### Computed volumes per atom across crystals that contain tin

Here are 10 crystals that contain tin, with their volumes per atom as calculated with PBE using VASP. Of all the numbers in the table, only the mean atomic mass is fixed by the formula instead of calculated.

```
crystal             volume per atom (Å³)  mean atomic mass (u)
PtSn3 (Cu3Au type)                 23.32                 137.8
Sn5C (P3m1)                        29.60                 100.9
Ge2SnSe3 (P-3m1)                   24.34                  83.5
Sn2Sb3Te2 (R-3m)                   31.02                 122.6
TaSnO (P4/mmm)                     21.93                 105.2
Be3AuSn (Pm-3m)                    18.99                  68.5
MgSnN (P2_1/m)                     15.48                  52.3
MgSnN (P4/mmm)                     15.46                  52.3
Sn2As2Se (P6/mmm)                  26.99                  93.2
Sn2Te (CdI2 type)                  30.91                 121.7
```

Looking at volume per atom alone, Sn2Sb3Te2 leads with 31.02 Å³, and MgSnN (P4/mmm) trails with 15.46 Å³. As a rule, mean atomic mass and volume per atom rise together in this table. The tendency has exceptions, among them PtSn3 and Sn5C. Although the mean atomic mass of PtSn3 is higher, at 137.8 u against 100.9 u, its volume per atom is smaller: 23.32 Å³ against 29.60 Å³.